The following work function and density of states near the Fermi level values were obtained from SIESTA 5.4.2 calculations with PBEsol. The set comprised 8 films with (110) faces that contain nitrogen. Structural relaxation had been done separately, with PBE.

| crystal | crystal structure | film | work function (eV) | DOS within 0.2 eV of the Fermi level (states/eV per atom) |
|---|---|---|---|---|
| ZrTiN2(110) | P4/mmm | 4.5 Å | 2.00 | 0.47 |
| HfTi2N3(110) | I4/mmm | 4.4 Å | 2.31 | 0.38 |
| ZrN(110) | rock salt | 11.4 Å | 2.39 | 0.39 |
| HfTiN2(110) | P4/mmm | 6.6 Å | 2.49 | 0.40 |
| HfTi2CN2(110) | I4/mmm | 4.4 Å | 2.76 | 0.46 |
| HfTiCN(110) | P4/mmm | 4.4 Å | 2.77 | 0.33 |
| TiN(110) | rock salt | 13.5 Å | 2.99 | 0.42 |
| Ti3NbN4(110) | P4/mmm | 10.8 Å | 3.01 | 0.42 |

ZrTiN2(110) came out with the highest density of states near the Fermi level, 0.47 states/eV per atom. At the other end, HfTiCN(110) gave 0.33 states/eV per atom. The work function and the density of states near the Fermi level appeared unrelated for this set. HfTi2CN2(110) (2.76 eV) and HfTiCN(110) (2.77 eV) were nearly equal in work function. The density of states near the Fermi level, however, was 0.46 states/eV per atom for HfTi2CN2(110) and 0.33 states/eV per atom for HfTiCN(110).